# Calculated mean nearest-neighbour distance, work function and surface energy for films with (10-10) faces

The following 13 films with (10-10) faces were calculated with PBE. The program was Quantum ESPRESSO. The table shows their mean nearest-neighbour distance, work function and surface energy.

```
crystal	crystal structure	film	mean nearest-neighbour distance (Å)	work function (eV)	surface energy (J/m²)
ZrTi2N3(10-10)	P-3m1	5.4 Å	1.9557	4.075	2.56
Ru(10-10)	hcp	4.7 Å	2.5914	4.907	2.80
TiAl(10-10)	P-3m1	10.2 Å	2.7544	4.034	1.49
RuRe(10-10)	P-3m1	7.1 Å	2.6387	4.726	2.92
TiFeS2(10-10)	P-3m1	8.7 Å	2.3458	4.602	0.62
NiCu2Ag(10-10)	P-3m1	6.9 Å	2.5071	4.752	1.06
Ta2NbN3(10-10)	P-62c	4.5 Å	2.0036	4.355	3.11
Hf2CO(10-10)	R-3m	5.6 Å	2.1160	4.034	2.42
Pd2Si(10-10)	P-62m	17.0 Å	2.4525	4.666	1.41
Al3Cu2(10-10)	P-3m1	10.8 Å	2.4751	4.553	1.37
ZrHf(10-10)	R-3m	4.6 Å	2.9815	3.838	1.64
HfTi2N3(10-10)	P-3m1	8.0 Å	2.0330	4.077	2.50
PtPb(10-10)	NiAs type	15.2 Å	2.8087	4.003	0.59
```

Of all entries, Ru(10-10) has the largest work function (4.907 eV). At the other end stands ZrHf(10-10), with 3.838 eV. The table gives no sign of a clear link between the surface energy and the work function.